Calculations with LDA in CP2K 2026.2 supplied the change in volume per atom and distance to the site's neighbours shown below for 16 indium-doped crystals.

```
crystal      crystal structure                                                               defect  change in volume (%)  mean distance to neighbours (Å)
SnPb3S4                   Cmmm                                           In-doped, cell of 32 atoms                 -0.63                            2.887
Mg2Ge             antifluorite                                           In-doped, cell of 24 atoms                  0.97                            2.788
CdHgTeSe                   R3m                                           In-doped, cell of 28 atoms                  1.11                            2.743
ZrSe2                CdI2 type                                           In-doped, cell of 27 atoms                  0.76                            2.738
MoSeS                     P3m1                                           In-doped, cell of 36 atoms                  1.72                            2.703
Ge3Sn                   P6_3mc                                           In-doped, cell of 32 atoms                  1.17                            2.599
Ge2Sn                     P3m1                                           In-doped, cell of 24 atoms                  1.66                            2.586
TiS2                  I4_1/amd                                           In-doped, cell of 24 atoms                  3.69                            2.571
MgSnAsP             I2_12_12_1                                           In-doped, cell of 32 atoms                  0.15                            2.570
Si2Ge3Sn                 I-4m2                                           In-doped, cell of 30 atoms                  0.08                            2.552
Si3Ge6SnPb2               P31m                                           In-doped, cell of 36 atoms                 -0.52                            2.547
Ge4SnC                    P3m1                                           In-doped, cell of 24 atoms                 -0.51                            2.542
Si3Ge3Sn2                 P3m1                                           In-doped, cell of 32 atoms                 -0.19                            2.517
ZnGeP2                   I-42d                                           In-doped, cell of 40 atoms                  1.42                            2.498
TiO2                  P4_2/mnm  In-doped, +1.2% biaxial strain in the (001) plane, cell of 24 atoms                  2.10                            2.124
GeSnO4                   I-4m2                                           In-doped, cell of 30 atoms                  1.12                            2.109
```

The distance to the site's neighbours and the change in volume per atom show no clear relation in this table.